The table below gives the distance to the site's neighbours and change in volume per atom of 11 point defects in crystals that contain potassium, calculated with PET-OMat-S in UPET.

| crystal | crystal structure | defect | mean distance to neighbours (Å) | change in volume (%) |
|---|---|---|---|---|
| KIO3 | P1 | 12.5% Si | 1.590 | -1.1 |
| K2NiF4 | I4/mmm | Mg-doped, cell of 28 atoms | 2.019 | -0.2 |
| Rb2KFeF6 | Fm-3m | Sr-doped, cell of 40 atoms | 2.443 | -1.1 |
| K2TiCuS4 | P-6m2 | Se-doped, cell of 32 atoms | 2.505 | 1.2 |
| RbKPt4Se6 | R3m | Ir-doped, cell of 24 atoms | 2.531 | 0.3 |
| K2CdSiSe4 | I-4 | Li-doped, cell of 32 atoms | 2.555 | -0.5 |
| K2MoO4 | C2/m | Sr-doped, cell of 28 atoms | 2.625 | -1.6 |
| KNaTiF6 | F-43m | Ba-doped, cell of 36 atoms | 2.890 | 0.4 |
| KNa3I4 | Pm-3m | Te-doped, cell of 32 atoms | 3.149 | -0.3 |
| K5Br2Cl3 | C2/m | 16.7% S | 3.260 | 0.9 |
| K4CdAs2 | R-3m | Ca-doped, cell of 28 atoms | 3.669 | -2.5 |

In this table the distance to the site's neighbours and the change in volume per atom vary without any obvious connection to one another. The changes in volume per atom of Se-doped K2TiCuS4 and Li-doped K2CdSiSe4, at 1.2 % and -0.5 %, are well apart, even though their distances to the site's neighbours are nearly equal at 2.505 Å and 2.555 Å.